Below are density, formation energy and volume per atom of 7 crystals of three elements. None of the values is measured. They were computed in VASP with PBEsol. The mean atomic mass is not a calculated result. It follows from the formula.

```
crystal	density (g/cm³)	mean atomic mass (u)	formation energy (eV/atom)	volume per atom (Å³)
NbSbO4 (P4/mmm)	7.00	46	-1.966	11.0
Sc3ZrN4 (Pm-3m)	5.18	35	-2.113	11.3
VFeO4 (Cmcm)	4.03	28	-1.876	11.7
TaAsO5 (C2/c)	5.76	48	-2.083	13.8
GaCuSe2 (I4_1/amd)	6.80	73	-0.270	17.8
AlGa7Au4 (Amm2)	9.67	109	-0.272	18.6
Zr5CdPb3 (P6_3/mcm)	9.94	132	-0.336	22.1
```

The largest volume per atom belongs to Zr5CdPb3, at 22.1 Å³. The smallest belongs to NbSbO4, at 11.0 Å³. The mean atomic mass and the volume per atom tend to rise together. Crystals with a higher mean atomic mass mostly have a larger volume per atom. Compare NbSbO4 with VFeO4. The mean atomic mass of NbSbO4 is higher, at 46 u against 28 u. The volume per atom of NbSbO4 is smaller, at 11.0 Å³ against 11.7 Å³. This breaks the trend. Mean volume per atom: 12.2 Å³ for the 3 crystals that contain oxygen, 17.5 Å³ for all others.